**Longitudinal speed of sound, volume per atom, transverse speed of sound and Poisson's ratio of crystals that contain silicon**

Calculations with rigid-ion Morse in LAMMPS give the longitudinal speed of sound, volume per atom, transverse speed of sound and Poisson's ratio shown here. The set holds 10 crystals that contain silicon.

| crystal | structure | longitudinal speed of sound (km/s) | volume per atom (Å³) | transverse speed of sound (km/s) | Poisson's ratio |
|---|---|---|---|---|---|
| SiO2 | rutile | 11.093 | 8.4 | 6.02 | 0.2909 |
| SiO2 | P3_121 | 5.936 | 12.7 | 3.94 | 0.1050 |
| Li4SiGeO6 | Cm | 6.313 | 10.5 | 3.43 | 0.2906 |
| Si6GeSnO16 | C2 | 3.893 | 14.8 | 3.03 | -0.2739 |
| Zn4SiGeSn2O12 | R3 | 7.310 | 10.0 | 3.94 | 0.2946 |
| Mg2ZnSiO5 | Cmme | 7.984 | 10.6 | 4.33 | 0.2911 |
| ZrSiGeSnO8 | I-4m2 | 7.731 | 11.4 | 3.67 | 0.3550 |
| TiSi2GeO8 | Immm | 9.941 | 9.1 | 5.35 | 0.2961 |
| TiSi2Ge4SnO16 | Pmm2 | 9.008 | 9.6 | 4.95 | 0.2832 |
| TiSiSn2O8 | P-1 | 8.351 | 10.6 | 4.64 | 0.2761 |

There is a tendency here. Crystals with a higher longitudinal speed of sound mostly show a smaller volume per atom. One exception is TiSiSn2O8 compared with Zn4SiGeSn2O12. The longitudinal speed of sound of TiSiSn2O8 is higher (8.351 km/s against 7.310 km/s). Its volume per atom, 10.6 Å³, is still larger than the 10.0 Å³ of Zn4SiGeSn2O12. Volume per atom spans from 8.4 Å³ for SiO2 (rutile) to 14.8 Å³ for Si6GeSnO16. So Si6GeSnO16 has the largest volume per atom and SiO2 (rutile) the smallest volume per atom. Keep in mind one limit. These calculations cannot tell whether every crystal here can be made. Some of them exist only on paper.